## Tabulated outward shift of the neighbours and maximum shift of a host atom for carbon vacancies in crystals that contain carbon

Each of the 10 carbon vacancies in crystals that contain carbon in the table has been treated with GFN1-xTB in tblite 0.8.0, and the outward shift of the neighbours and maximum shift of a host atom given there are the results of these calculations.

| crystal | crystal structure | defect | mean outward shift of neighbours (Å) | max. shift of a host atom (Å) |
|---|---|---|---|---|
| Ge7C | P-43m | C vacancy, cell of 31 atoms | 0.115 | 0.11 |
| C | diamond | C vacancy, cell of 53 atoms | 0.075 | 0.08 |
| TiVC2 | P4/mmm | C vacancy (next to 4 Ti and 2 V), cell of 31 atoms | -0.004 | 0.02 |
| Ti8C5 | R-3m | C vacancy (site 2 of 3), cell of 25 atoms | -0.006 | 0.02 |
| Ti5C2N3 | C2/m | C vacancy, cell of 29 atoms | -0.026 | 0.05 |
| Ti4CN | Cmmm | C vacancy, cell of 23 atoms | -0.034 | 0.05 |
| Si3Ge3SnC | Pmm2 | C vacancy, cell of 31 atoms | -0.091 | 0.55 |
| Si3Ge2SnC2 | P3m1 | C vacancy (next to 3 Si and 1 Sn), cell of 31 atoms | -0.105 | 0.79 |
| Si4GeSnC4 | R3m | C vacancy (site 2 of 4), cell of 29 atoms | -0.134 | 0.64 |
| Si5SnC6 | Cm | C vacancy (site 3 of 6), cell of 35 atoms | -0.153 | 0.69 |

The table shows a general tendency for the maximum shift of a host atom to decrease with increasing outward shift of the neighbours, even if individual crystals depart from it. A comparison of the C vacancy in Ge7C with the C vacancy in Ti8C5 runs the other way. With 0.115 Å against -0.006 Å, the outward shift of the neighbours of the C vacancy in Ge7C is larger, while its maximum shift of a host atom, 0.11 Å against 0.02 Å, is larger.